Exercise: density and mean nearest-neighbour distance of crystals of space group Pmm2 that contain tin

The density and mean nearest-neighbour distance of 13 crystals of space group Pmm2 that contain tin are given below. These values come from calculations with PBE in CP2K. One column is not a calculated result. The mean atomic mass follows from the formula of each crystal.

| crystal | density (g/cm³) | mean atomic mass (u) | mean nearest-neighbour distance (Å) |
|---|---|---|---|
| Nb3Ge4Sn | 6.77 | 86.0 | 2.674 |
| TaGeSnC | 7.87 | 96.1 | 2.257 |
| Sn2SeS | 5.33 | 87.1 | 2.883 |
| Si2Ge3SnPbC | 5.43 | 76.5 | 2.264 |
| HfSi2Ge2Sn3O16 | 6.34 | 41.3 | 1.887 |
| Cu2AuPdSn4 | 8.82 | 113.2 | 2.724 |
| ZrSi4Ge4SnC2 | 4.52 | 53.1 | 2.211 |
| Si4GeSn3 | 4.26 | 67.6 | 2.516 |
| Au5PdSn2 | 14.40 | 166.1 | 2.930 |
| Ag5PdSn2 | 9.65 | 110.4 | 2.918 |
| HfSiSnC | 7.46 | 84.3 | 2.186 |
| TaSiSnC | 8.23 | 84.9 | 2.147 |
| Cu5PdSn2 | 9.01 | 82.7 | 2.676 |

A tendency appears when we sort by the mean atomic mass. As the mean atomic mass becomes higher, the density mostly becomes higher. An exception to the trend: Sn2SeS has a higher mean atomic mass than Cu5PdSn2 (87.1 u against 82.7 u), but a lower density (5.33 g/cm³ against 9.01 g/cm³).

Compare Sn2SeS with Cu5PdSn2. The atoms of Sn2SeS are heavier, yet Sn2SeS is the less dense crystal. Its volume per atom is 27.141 Å³, while that of Cu5PdSn2 is 15.236 Å³. Since density is mass over volume per atom, the larger volume explains the result. Next, compare Si4GeSn3 with HfSi2Ge2Sn3O16. This comparison also goes against the tendency. The mean atomic mass is 67.6 u for Si4GeSn3 and 41.3 u for HfSi2Ge2Sn3O16, so the mean atomic mass of Si4GeSn3 is higher. The density is 4.26 g/cm³ for Si4GeSn3 and 6.34 g/cm³ for HfSi2Ge2Sn3O16. Thus the density of Si4GeSn3 is lower than that of HfSi2Ge2Sn3O16. The atoms of Si4GeSn3 are heavier than those of HfSi2Ge2Sn3O16. Even so, Si4GeSn3 is less dense. Its atoms take up more room, 26.395 Å³ per atom against 10.822 Å³. Density is mean atomic mass divided by volume per atom, and here the volume wins. Take Cu5PdSn2 9.01 g/cm³, Ag5PdSn2 9.65 g/cm³, Au5PdSn2 14.40 g/cm³. From one member to the next, a single element is replaced by the one below it in its group. Each step increases the density. Split the table into two groups. The 4 crystals that contain palladium have a mean density of 10.47 g/cm³. The others have a mean of 6.25 g/cm³. Of all the crystals, Au5PdSn2 has the highest density, with 14.40 g/cm³. At the other end stands Si4GeSn3, with 4.26 g/cm³.